Table of band gaps for crystals of space group P2/c that contain oxygen

Below are the band gaps of 6 crystals of space group P2/c that contain oxygen. These were computed, not measured. We used r2SCAN as run in GPAW 26.7.0. The geometries came from an earlier relaxation with PBEsol. The mean atomic mass was not a result of the calculations. It followed from the formula.

| crystal | band gap (eV) | mean atomic mass (u) |
|---|---|---|
| LuTaO4 | 4.521 | 69.99 |
| YTaO4 | 4.510 | 55.64 |
| NiWO4 | 1.539 | 51.09 |
| TaAlO4 | 4.198 | 45.32 |
| YNbO4 | 3.858 | 40.97 |
| TiSiO4 | 3.028 | 23.32 |

- Band gap and mean atomic mass tended to rise together. A larger band gap usually came with a higher mean atomic mass.
- An exception appeared with YNbO4. Its band gap of 3.858 eV exceeded the 1.539 eV of NiWO4. Its mean atomic mass of 40.97 u was nonetheless lower than that of NiWO4, which was 51.09 u.
- The largest band gap belonged to LuTaO4. It came to 4.521 eV. The smallest belonged to NiWO4, at 1.539 eV.